**Calculated ionisation energy, mean nearest-neighbour distance, band gap and surface energy for films that contain cadmium**

Below are the ionisation energy, mean nearest-neighbour distance, band gap and surface energy of 10 films that contain cadmium, all calculated with r2SCAN in VASP 6.6.1.

| crystal | crystal structure | film | ionisation energy (eV) | mean nearest-neighbour distance (Å) | band gap (eV) | surface energy (J/m²) |
|---|---|---|---|---|---|---|
| CdZnS2(11-20) | P3m1 | 5.9 Å | 6.33 | 2.335 | 2.703 | 0.432 |
| CdHgS2(100) | Pmn2_1 | 12.7 Å | 5.95 | 2.495 | 1.435 | 0.303 |
| CdO(110) | zinc blende | 10.8 Å | 5.84 | 2.159 | 0.662 | 0.908 |
| MgCd2Te2Se(11-20) | P3m1 | 8.9 Å | 5.79 | 2.674 | 2.204 | 0.295 |
| MgCdTe2(11-20) | R3m | 11.4 Å | 5.79 | 2.771 | 2.254 | 0.332 |
| Cd4Te2SeS(11-20) | R3m | 8.8 Å | 5.77 | 2.641 | 1.771 | 0.259 |
| CdSnP2(110) | I-42d | 4.2 Å | 5.76 | 2.454 | 1.605 | 0.589 |
| Cd5Te4S(11-20) | R3m | 4.5 Å | 5.73 | 2.678 | 2.390 | 0.221 |
| CdPbSe2(10-10) | P6_3mc | 3.7 Å | 5.28 | 2.656 | 1.551 | 0.287 |
| InCd2CuS4(100) | I-42m | 5.6 Å | 5.06 | 2.386 | 1.296 | 0.924 |

In terms of surface energy, the range runs from 0.221 J/m² for Cd5Te4S(11-20) up to 0.924 J/m² for InCd2CuS4(100). Broadly speaking, a crystal with a higher surface energy has a smaller mean nearest-neighbour distance, but the pattern is not strict. Compare MgCdTe2(11-20) with Cd4Te2SeS(11-20). The surface energy of MgCdTe2(11-20) is higher (0.332 J/m² against 0.259 J/m²), and still its mean nearest-neighbour distance of 2.771 Å is larger than that of Cd4Te2SeS(11-20), which is 2.641 Å.